# Effective electron mass, mean nearest-neighbour distance and band gap in a set of crystals of space group P-3m1 that contain fluorine

Here are 10 crystals of space group P-3m1 that contain fluorine. The columns show effective electron mass, mean nearest-neighbour distance and band gap. These are calculated values. The method is r2SCAN, and the program is VASP. The atomic mass column needs no calculation. The formula fixes it.

| crystal | electron mass (mₑ) | mean atomic mass (u) | mean nearest-neighbour distance (Å) | band gap (eV) |
|---|---|---|---|---|
| RbKZrF6 | 4.1 | 36.64 | 2.1927 | 7.450 |
| K3MgCd2F9 | 0.5 | 35.83 | 2.2492 | 4.944 |
| Ba2NF | 0.6 | 76.92 | 2.7654 | 1.829 |
| Ca2NF | 0.4 | 28.29 | 2.4447 | 1.936 |
| Ca2PF | 0.3 | 32.53 | 2.7965 | 0.717 |
| Cd2HgF6 | 0.4 | 59.93 | 2.3382 | 2.492 |
| KAgF2 | 0.6 | 46.24 | 2.5349 | 2.207 |
| Cs3Cd2PbF9 | 0.6 | 66.78 | 2.4462 | 3.849 |
| K3Mg2CdF9 | 0.6 | 29.95 | 2.1717 | 6.286 |
| Ca2AsF | 0.2 | 43.52 | 2.8556 | 0.374 |

The mean nearest-neighbour distance and the band gap tend to move in opposite directions. A larger mean nearest-neighbour distance usually comes with a smaller band gap. RbKZrF6 and K3Mg2CdF9 break this trend. RbKZrF6 has the larger mean nearest-neighbour distance of the two, 2.1927 Å against 2.1717 Å. Yet its band gap is larger: 7.450 eV against 6.286 eV. Among these crystals, RbKZrF6 has the largest band gap. Ca2AsF has the smallest one.